### Crystals of space group Cmmm that contain germanium: calculated formation energy, band gap, lattice parameter b and volume per atom

Listed below are 8 crystals of space group Cmmm that contain germanium together with their formation energy, band gap, lattice parameter b and volume per atom, as calculated with LDA using GPAW.

| crystal | formation energy (eV/atom) | band gap (eV) | b (Å) | volume per atom (Å³) |
|---|---|---|---|---|
| SiGeO4 | -2.531 | 3.2 | 6.083 | 8.5 |
| K2WGeF12 | -2.887 | 1.8 | 7.355 | 14.7 |
| HfGeO4 | -2.863 | 1.6 | 6.587 | 10.7 |
| ZrGeO4 | -2.839 | 1.4 | 6.613 | 10.8 |
| TiGeO4 | -2.708 | 1.2 | 6.378 | 9.7 |
| VMoGe4 | -0.237 | 0.0 | 8.111 | 14.3 |
| GePbO4 | -1.511 | 0.0 | 6.674 | 11.4 |
| Ti4Si3Ge | -0.595 | 0.0 | 8.404 | 14.1 |

Of all entries, K2WGeF12 shows the largest volume per atom and SiGeO4 the smallest, with values of 14.7 Å³ and 8.5 Å³. Crystals with a larger volume per atom tend to have a larger lattice parameter b as well. One counterexample is K2WGeF12, whose volume per atom of 14.7 Å³ is larger than that of Ti4Si3Ge (14.1 Å³). Its lattice parameter b of 7.355 Å is nevertheless smaller than the 8.404 Å found for Ti4Si3Ge. Along TiGeO4 9.7 Å³, ZrGeO4 10.8 Å³, HfGeO4 10.7 Å³, where only one element changes down its group, the volume per atom follows no single direction.